## Calculated density, mean nearest-neighbour distance and formation energy for crystals that contain aluminium

This entry holds the density, mean nearest-neighbour distance and formation energy of 8 crystals that contain aluminium, as calculated with PET-MAD-S 1.6 in UPET 0.3.1. The mean atomic mass needs no calculation, since it follows from the formula of each crystal.

| crystal | structure | density (g/cm³) | mean nearest-neighbour distance (Å) | formation energy (eV/atom) | mean atomic mass (u) |
|---|---|---|---|---|---|
| Al4Cu | I4/mmm | 3.856 | 2.674 | -0.0789 | 34.29 |
| Al4SbP3 | Amm2 | 2.962 | 2.413 | -0.5421 | 40.33 |
| AlMo3 | Pm-3n | 8.581 | 2.552 | -0.2494 | 78.71 |
| AlGa3As2P2 | Cm | 4.312 | 2.389 | -0.5238 | 55.99 |
| AlAuPt10P2 | Pmmm | 17.312 | 2.507 | -0.4437 | 159.76 |
| Al2Ga5InP8 | Cm | 3.784 | 2.371 | -0.5361 | 47.82 |
| NbAl5 | P-3m1 | 3.838 | 2.807 | -0.0317 | 37.97 |
| AlIn3Te4 | Cmcm | 5.548 | 2.842 | -0.4430 | 110.23 |

The largest mean nearest-neighbour distance in the table belongs to AlIn3Te4 (2.842 Å), the smallest to Al2Ga5InP8 (2.371 Å). Crystals with a larger mean nearest-neighbour distance tend to have a higher formation energy as well, though not in every case. Compare AlIn3Te4 and Al4Cu: mean nearest-neighbour distance 2.842 Å and 2.674 Å, formation energy -0.4430 eV/atom and -0.0789 eV/atom. Here the crystal with the larger mean nearest-neighbour distance has the lower formation energy, against the trend.